# Results for crystals that contain zinc: minimum direct gap, volume per atom and density

Values of minimum direct gap, volume per atom and density were calculated for 8 crystals that contain zinc using PBEsol in VASP and are tabulated here.

| crystal | structure | minimum direct gap (eV) | volume per atom (Å³) | density (g/cm³) |
|---|---|---|---|---|
| ZnGa4As4S | R3m | 0.5 | 22.07 | 5.1 |
| Mn2ZnO4 | I4_1/amd | 0.6 | 10.66 | 5.3 |
| ZnSb2O6 | P4_2/mnm | 0.8 | 11.44 | 6.5 |
| MgZnCd2Se4 | R3m | 0.9 | 26.24 | 5.0 |
| Zn3TeSe2 | I-4m2 | 1.0 | 24.19 | 5.5 |
| Cs2ZnSnI6 | P4/m | 1.3 | 40.79 | 4.9 |
| ZnGa2S4 | spinel | 1.5 | 18.35 | 4.3 |
| MgZnAs2O7 | C2 | 2.7 | 11.80 | 4.5 |

In general, a larger minimum direct gap goes with a lower density in this table. One exception is ZnSb2O6 compared with ZnGa4As4S. Its minimum direct gap of 0.8 eV exceeds the 0.5 eV of ZnGa4As4S, while its density of 6.5 g/cm³ is higher than the 5.1 g/cm³ of ZnGa4As4S. At 2.7 eV, the minimum direct gap of MgZnAs2O7 is the largest in the set. The minimum direct gap of ZnGa4As4S, 0.5 eV, is the smallest.